The table below lists the band gaps of 16 crystals of four elements, calculated with HSE06@PBE in GPAW. The crystal structures had been relaxed with PBEsol before these calculations. The mean atomic mass is not a result of the calculations but follows directly from the formula. These results do not establish that every crystal listed can be made. Some of them are known only from calculations.

| crystal | structure | band gap (eV) | mean atomic mass (u) |
|---|---|---|---|
| Cs2SnI4Br2 | Imm2 | 1.0 | 116.88 |
| GeSnTeSe | R3m | 0.3 | 99.48 |
| MgCd2HgSe4 | Cm | 1.4 | 95.70 |
| CdAg2SiSe4 | I-4 | 1.7 | 84.01 |
| ZnBe2Cd3Se6 | P1 | 2.3 | 74.54 |
| NaPTeSe | P3m1 | 0.3 | 65.13 |
| Al2In3As2P3 | Cm | 1.7 | 64.12 |
| Y8Te3SO8 | P4/mmm | 1.7 | 62.70 |
| Sr2PtTeO6 | C2/m | 3.8 | 59.39 |
| Ta2ZnCdO7 | Imma | 3.4 | 59.24 |
| Na3Li3CdBr8 | C2/m | 4.5 | 56.10 |
| Li2HfWO6 | P4/m | 3.9 | 47.22 |
| MgZn2CdO4 | Amm2 | 2.3 | 41.43 |
| SiGe2SnO8 | C2 | 4.8 | 35.00 |
| Mg2SiSnN4 | I-4 | 3.4 | 31.43 |
| Li4TaAlO6 | Amm2 | 5.1 | 27.64 |

Where the band gap is larger, the mean atomic mass is mostly lower. Not every pair follows the pattern. For Sr2PtTeO6 and MgZn2CdO4, the band gaps are 3.8 eV and 2.3 eV, so Sr2PtTeO6 has the larger band gap, yet the mean atomic masses are 59.39 u and 41.43 u, and the mean atomic mass of Sr2PtTeO6 is the higher one. Na3Li3CdBr8 and Mg2SiSnN4 form a further exception. The band gap of Na3Li3CdBr8 is larger (4.5 eV versus 3.4 eV), while its mean atomic mass (56.10 u) is higher than that of Mg2SiSnN4 (31.43 u). Averaged over the 3 crystals that contain lithium, the band gap is 4.5 eV, compared with 2.2 eV for the rest.